# Values of minimum direct gaps calculated for crystals that contain niobium

We calculated the minimum direct gaps of 9 crystals that contain niobium with PBE in CP2K 2026.2 and list the results below. Before these calculations, the geometries were relaxed with PBEsol. The mean atomic mass is independent of the calculations, being determined by the formula.

```json
[
  {"crystal": "LiNbO3 (C2/m)", "mean atomic mass (u)": 29.57, "minimum direct gap (eV)": 3.74},
  {"crystal": "YNbGe2O8 (I-4)", "mean atomic mass (u)": 37.92, "minimum direct gap (eV)": 2.97},
  {"crystal": "Nb2O5 (C2/m)", "mean atomic mass (u)": 37.97, "minimum direct gap (eV)": 2.87},
  {"crystal": "NbGaO4 (Pmc2_1)", "mean atomic mass (u)": 37.77, "minimum direct gap (eV)": 2.07},
  {"crystal": "NbVO5 (Pm)", "mean atomic mass (u)": 31.98, "minimum direct gap (eV)": 1.39},
  {"crystal": "K2NbSbO6 (P4/mmm)", "mean atomic mass (u)": 38.89, "minimum direct gap (eV)": 1.13},
  {"crystal": "Ta2NbPO10 (Pmm2)", "mean atomic mass (u)": 46.13, "minimum direct gap (eV)": 0.82},
  {"crystal": "NbGaC2 (P6_3mc)", "mean atomic mass (u)": 46.66, "minimum direct gap (eV)": 0.60},
  {"crystal": "YNbSN2 (P-6m2)", "mean atomic mass (u)": 48.38, "minimum direct gap (eV)": 0.48}
]
```

Among these crystals, the minimum direct gap is largest for LiNbO3 (3.74 eV) and smallest for YNbSN2 (0.48 eV). Ordered by minimum direct gap, the crystals fall roughly into the reverse order of mean atomic mass. One departure from this trend concerns YNbGe2O8 and NbVO5. Although the minimum direct gap of YNbGe2O8 is larger (2.97 eV versus 1.39 eV), its mean atomic mass is higher (37.92 u versus 31.98 u).